We start from 14 crystals that contain niobium. For each of them the table gives the Young's modulus and transverse speed of sound, calculated at the PET-OMat-S level with UPET.

```
crystal,structure,Young's modulus (GPa),transverse speed of sound (km/s)
TaNb5C2N4,Cm,388.6,4.261
Ta5NbPtIr,Pmm2,256.8,2.442
Nb3V2N5,C2/m,153.2,2.730
NbW2Mo,Pmmm,270.2,2.703
TaNbW2C4,P2/m,433.4,3.591
Ta2Nb2WB5,R-3m,390.7,3.808
KNbCdWO6,F-43m,179.3,3.199
TaNbSi2,Pmmm,198.1,2.976
HfNb4N5,C2/m,307.0,3.577
Nb3CrN4,Imm2,449.1,4.852
HfTiNb2Ge8,C222,203.8,3.178
NbInBi,Cc,97.8,1.995
ZrNbSiGe,Pmm2,108.8,2.448
Zr2Nb2MoC5,R-3m,391.7,4.615
```

Compare the Young's modulus with the transverse speed of sound: where one is higher, the other is usually higher too. The tendency does not hold for NbW2Mo and KNbCdWO6. The Young's modulus of NbW2Mo is higher, 270.2 GPa against 179.3 GPa, but its transverse speed of sound, 2.703 km/s, is lower than that of KNbCdWO6, 3.199 km/s. A second exception is Ta5NbPtIr compared with Nb3V2N5: the Young's modulus of Ta5NbPtIr is higher (256.8 GPa against 153.2 GPa), yet its transverse speed of sound is lower (2.442 km/s against 2.730 km/s). Among the crystals that contain carbon, 3 in number, the Young's modulus averages 404.6 GPa. The other crystals average 237.7 GPa. Of the crystals in the table, Nb3CrN4 has the highest Young's modulus, 449.1 GPa, and NbInBi has the lowest, 97.8 GPa.